The entries in the table are the mean nearest-neighbour distance and density of 11 crystals that contain germanium, computed with PBEsol in CP2K 2026.2. No calculation enters the mean atomic mass. It follows from the formula of each crystal.

```
crystal    structure  mean nearest-neighbour distance (Å)  density (g/cm³)  mean atomic mass (u)
Si3Ge3N8         P-6                               1.7719             4.26                    30
SiGe3O8         C2/m                               1.8403             5.57                    31
Ba2SiGeO6       P2_1                               1.8793             4.65                    47
Sr2HfGeO6      Fm-3m                               2.1067             7.00                    52
Co2Ge       P6_3/mmc                               2.3498             9.40                    63
NiPtGe2       Pmc2_1                               2.4129            11.01                   100
RuWSi3Ge        P4mm                               2.5268             8.90                    74
NiGe       CsCl type                               2.5675             8.37                    66
Ge2TeSe           Pm                               2.7132             5.78                    88
LiCd2Ge        F-43m                               2.9273             6.54                    76
GeSb2Te4       I-4m2                               3.0051             6.14                   118
```

There is a general tendency in the table for the mean atomic mass to be higher when the mean nearest-neighbour distance is larger. An exception is found in NiGe and NiPtGe2, where the crystal with the larger mean nearest-neighbour distance, NiGe (2.5675 Å against 2.4129 Å), has the lower mean atomic mass, 66 u against 100 u. Of the crystals listed, GeSb2Te4 has the largest mean nearest-neighbour distance, 3.0051 Å, and Si3Ge3N8 the smallest, 1.7719 Å.